The table listed the density, volume per atom, Poisson's ratio and elastic constant C11 of 12 crystals of space group Fm-3m, calculated with PBEsol in VASP.

| crystal | density (g/cm³) | volume per atom (Å³) | Poisson's ratio | C11 (GPa) |
|---|---|---|---|---|
| AuPt7 | 21.295 | 15.23 | 0.39 | 329.70 |
| Cs2CdPbBr6 | 4.841 | 36.52 | 0.33 | 49.68 |
| NaTl2RhF6 | 7.113 | 15.14 | 0.32 | 92.41 |
| Rb2NaYCl6 | 2.792 | 29.48 | 0.28 | 45.85 |
| Ir7Sb | 20.711 | 14.71 | 0.28 | 519.77 |
| NbAlPb2O6 | 8.748 | 11.96 | 0.28 | 292.17 |
| K2NaInF6 | 3.472 | 15.78 | 0.27 | 89.17 |
| Na2TaNbO6 | 5.620 | 12.29 | 0.26 | 453.46 |
| Ba2NbAlO6 | 6.525 | 12.48 | 0.25 | 275.60 |
| Sr2NbAlO6 | 5.541 | 11.72 | 0.24 | 317.89 |
| BaGe2PbO6 | 8.357 | 11.64 | 0.23 | 273.54 |
| K2TaAsO6 | 6.246 | 11.43 | 0.21 | 403.68 |

Of the crystals listed, AuPt7 had the highest Poisson's ratio, 0.39, and K2TaAsO6 had the lowest Poisson's ratio, 0.21. A higher Poisson's ratio mostly went together with a larger volume per atom. Compared with Rb2NaYCl6, AuPt7 had a higher Poisson's ratio, 0.39 against 0.28, but a smaller volume per atom, 15.23 Å³ against 29.48 Å³, contrary to the tendency. Divided into the 6 crystals that contain oxygen and the remaining ones, the table gave mean values of Poisson's ratio of 0.24 and 0.31.